Each of the 8 crystals that contain zirconium below appears with its formation energy and density. The values come from calculations with MACE-MPA-0+D3(BJ) in MACE.

```
crystal    structure  formation energy (eV/atom)  density (g/cm³)
Zr3HfO8         C2/c                       −3.61            7.026
Zr3TiO8        I-42m                       −3.48            5.490
Sr2ZrTiO6       Pmm2                       −3.39            5.052
ZrHf2SnO8      I-42m                       −3.22            8.452
ZrHfSi2O8       Cmm2                       −3.14            6.211
Zr2HfGeO8      P-4m2                       −3.06            6.988
LiZr2BiO6     P4/mmm                       −2.57            5.794
Sr2ZrPdO6      Fm-3m                       −2.54            5.862
```

At the top of the range in density stands ZrHf2SnO8 with 8.452 g/cm³. At the bottom stands Sr2ZrTiO6 with 5.052 g/cm³. The density and the formation energy show no clear relation in this table. Averaged over the 4 crystals that contain hafnium, the density comes to 7.169 g/cm³, compared with 5.550 g/cm³ for the rest.

Whether all of these crystals can be made is a question that calculations of this kind do not answer, and some of them exist only on paper.